A computational survey of band gaps in crystals that contain hafnium

I calculated the band gaps of 14 crystals that contain hafnium with HSE06@PBE in GPAW and list the results in the table below. The structures used here had been relaxed beforehand with r2SCAN, a different method. I list the mean atomic mass for reference. It follows from the chemical formula rather than from the calculations.

| crystal | structure | mean atomic mass (u) | band gap (eV) |
|---|---|---|---|
| HfSiO4 | I4_1/amd | 45.10 | 7.4 |
| Hf3SnO8 | C222 | 65.18 | 5.9 |
| KYHf2O6 | Amm2 | 58.10 | 5.8 |
| HfO2 | fluorite | 70.16 | 5.6 |
| HfSi2GeO8 | P222_1 | 36.27 | 5.5 |
| ZrHf2O6 | Immm | 60.47 | 5.5 |
| BaSrHf2O6 | Fm-3m | 67.79 | 5.4 |
| KLaHf2O6 | Amm2 | 63.10 | 5.4 |
| Sr3ZrHf2O9 | P4/mmm | 57.00 | 5.4 |
| Sr2ZrHfO6 | P4mm | 54.09 | 5.4 |
| Hf2NbGaO8 | I-4 | 53.97 | 5.1 |
| Hf3SnO8 | Cmmm | 65.18 | 3.8 |
| BaHfAl2O6 | P4/mmm | 46.58 | 3.8 |
| HfWO5 | I4mm | 63.19 | 3.3 |

In terms of band gap, HfSiO4 (7.4 eV) and HfWO5 (3.3 eV) mark the two ends of the set. Sorting the crystals by band gap reveals no clear pattern in the mean atomic mass.